Table of density, lattice parameter b and volume per atom for crystals of space group Imma that contain oxygen

The following table gives the density, lattice parameter b and volume per atom for 6 crystals of space group Imma that contain oxygen. The values are results of LAK calculations run in VASP.

```
crystal   density (g/cm³)  b (Å)  volume per atom (Å³)
NaMnFeO4            4.171   6.12                11.246
SrHfO3              7.539   8.17                13.838
BaPbO3              7.965   8.64                16.367
LaAlO3              6.386   7.62                11.123
SrSnO3              6.263   8.10                13.485
SrPbO3              7.421   8.48                15.341
```

Ordering the crystals by volume per atom shows that the lattice parameter b mostly follows. Those with a larger volume per atom usually have a larger lattice parameter b. A counterexample is provided by NaMnFeO4 and LaAlO3. The former has the larger volume per atom, 11.246 Å³ as opposed to 11.123 Å³, but the smaller lattice parameter b, 6.12 Å as opposed to 7.62 Å.